# Shear modulus and volume per atom of crystals of three elements

Here we have calculated the shear modulus and volume per atom for 6 crystals of three elements, using PET-OMat-S as the method and UPET as the program, and collected the results in a table.

| crystal | structure | shear modulus (GPa) | volume per atom (Å³) |
|---|---|---|---|
| In2AuSb3 | Cm | 5 | 34.29 |
| BaZn2Ni | R3m | 16 | 23.15 |
| Fe2Te3Se | Pm | 69 | 20.09 |
| HfTi7Si8 | Pm | 92 | 15.26 |
| CoIrSi2 | Pmc2_1 | 101 | 12.96 |
| GeSn2N4 | R3m | 107 | 12.53 |

Ordering the table by shear modulus gives precisely the opposite sequence of crystals to ordering it by volume per atom.